### Table of bulk modulus, maximum zone-centre phonon frequency without LO shift, Young's modulus and minimum direct gap for crystals that contain tantalum

Listed here are 9 crystals that contain tantalum with their bulk modulus, maximum zone-centre phonon frequency without LO shift, Young's modulus and minimum direct gap. These are calculated values, obtained with r2SCAN in the unnamed plane-wave code, not measurements.

```
crystal	bulk modulus (GPa)	max. phonon at Γ, no LO shift (cm⁻¹)	Young's modulus (GPa)	minimum direct gap (eV)
KTaO3 (cubic perovskite)	209.3	530.1	334	3.265
K3Ta2NbO9 (P4/mmm)	204.5	835.6	326	2.659
Na2TaNbO6 (P4/mmm)	206.1	895.8	295	2.496
TaAlPb2O6 (Fm-3m)	191.8	832.8	257	3.214
ScTaO4 (Pnc2)	186.5	856.4	208	4.151
ScTaPb2O6 (Amm2)	116.5	749.9	139	3.355
MgTa2O6 (C2/m)	122.9	872.9	139	5.032
TaCu3S4 (I-42m)	85.2	416.0	63	0.913
K4TaSbO6 (P3)	44.6	804.9	38	3.647
```

Broadly, the Young's modulus follows the bulk modulus: a higher bulk modulus mostly goes with a higher Young's modulus. Na2TaNbO6 and K3Ta2NbO9 show an exception. The bulk modulus is higher for Na2TaNbO6 (206.1 GPa, against 204.5 GPa for K3Ta2NbO9), yet the Young's modulus of Na2TaNbO6 is lower: 295 GPa against 326 GPa. Of the crystals listed, KTaO3 has the highest Young's modulus, at 334 GPa, and K4TaSbO6 has the lowest Young's modulus, at 38 GPa.